# Calculated maximum gap near the Fermi level, maximum atomic spin moment and change in volume per atom of point defects in crystals that contain oxygen

Maximum gap near the Fermi level, maximum atomic spin moment and change in volume per atom, calculated with PBEsol in VASP 6.6.1, for 13 point defects in crystals that contain oxygen. Values are below.

```
crystal      crystal structure                      defect  max. gap near the Fermi level (eV)  max. spin moment of an atom (μB)  change in volume (%)
LiTaO3                     R3c                     8.33% N                                 2.0                             0.497                   1.2
K2CdSe2O6                 R-3m  Al-doped, cell of 44 atoms                                 3.4                             0.223                   0.1
BaLi2MgP2O8                P-3  Si-doped, cell of 42 atoms                                 5.7                             0.328                   0.8
ScBO3                     R-3c                      25% Sn                                 2.3                             0.345                   3.8
AlGaO3                      Cm                     8.33% N                                 2.2                             0.547                   1.2
SiO2                        P1   B-doped, cell of 24 atoms                                 5.6                             0.190                  −7.7
SrSnO3                     R-3   V-doped, cell of 30 atoms                                 1.9                             0.913                  −2.2
MgZnO2                  Pmn2_1  Mn-doped, cell of 32 atoms                                 0.8                             4.304                   0.6
Mn3WO6                     R-3  Ta-doped, cell of 40 atoms                                 0.3                             4.317                  −0.8
ZrO2                  P4_2/nmc  Bi-doped, cell of 24 atoms                                 2.9                             0.178                   3.1
BaTiO3                     R3m  Gd-doped, cell of 35 atoms                                 2.4                             6.722                   4.6
MgZn2O3                   P3m1  Cu-doped, cell of 24 atoms                                 0.5                             0.562                  −0.2
LaLuSi2O7                   C2                      25% Al                                 4.5                             0.196                   1.3
```

As maximum gap near the Fermi level goes up, maximum atomic spin moment mostly goes down. A few rows do not fit. Not all pairs follow. For Si-doped BaLi2MgP2O8, maximum gap near the Fermi level is 5.7 eV and maximum atomic spin moment is 0.328 μB. For Bi-doped ZrO2, maximum gap near the Fermi level is 2.9 eV and maximum atomic spin moment is 0.178 μB. So the larger maximum gap near the Fermi level comes with the larger maximum atomic spin moment here. Si-doped BaLi2MgP2O8 has the largest maximum gap near the Fermi level in the table, 5.7 eV. Ta-doped Mn3WO6 has the smallest, 0.3 eV.